Electron affinity, ionisation energy and band gap of films with (0001) faces

The table below lists the electron affinity, ionisation energy and band gap of 17 films with (0001) faces, calculated with HSE06@PBE in GPAW. The underlying structures are those obtained from an earlier relaxation with PBEsol.

```
crystal         crystal structure                     film  electron affinity (eV)  ionisation energy (eV)  band gap (eV)
Rb3Sb(0001)              P6_3/mmc                    5.6 Å                   1.634                    2.40            0.8
CaCd2Sb2(0001)                  –   8 Å, Cd at the surface                   2.941                    4.38            1.4
Ga3NO3(0001)               P6_3/m                    7.8 Å                   4.252                    6.32            2.1
SiGe(0001)               P6_3/mmc          6.4 Å, H-capped                   2.998                    5.11            2.1
Ga2Se3(0001)               P6_122                    6.4 Å                   3.609                    6.24            2.6
C(0001)                  P6_3/mmc         14.6 Å, H-capped                   0.713                    3.68            3.0
Bi2O3(0001)                  R-3c                    6.9 Å                   1.698                    4.94            3.2
GaInO3(0001)                  R-3                    9.4 Å                   4.183                    7.66            3.5
Mg2Pt3O8(0001)               R-3m                    9.7 Å                   4.803                    8.34            3.5
Al3InO6(0001)                   –   9 Å, In at the surface                   2.199                    5.79            3.6
Al5InO9(0001)                   –  13 Å, In at the surface                   2.139                    5.75            3.6
Ga2O3(0001)                  R-3c                   13.4 Å                   3.698                    8.23            4.5
GeO2(0001)                 P3_121                    7.6 Å                   5.081                    9.63            4.5
MgSnO3(0001)                  R-3                    4.7 Å                   2.164                    6.90            4.7
SiO2(0001)                 P3_121                   12.7 Å                   4.045                    9.74            5.7
Lu2O3(0001)                 P-3m1                   16.9 Å                   2.094                    7.93            5.8
YOF(0001)                    R-3m                   18.8 Å                   1.233                    7.61            6.4
```

Crystals with a higher ionisation energy tend to have a larger band gap as well, although the relation is not strict. The trend does not hold for all pairs. The ionisation energy of Mg2Pt3O8(0001) is higher than that of MgSnO3(0001) (8.34 eV against 6.90 eV), but its band gap is smaller (3.5 eV against 4.7 eV).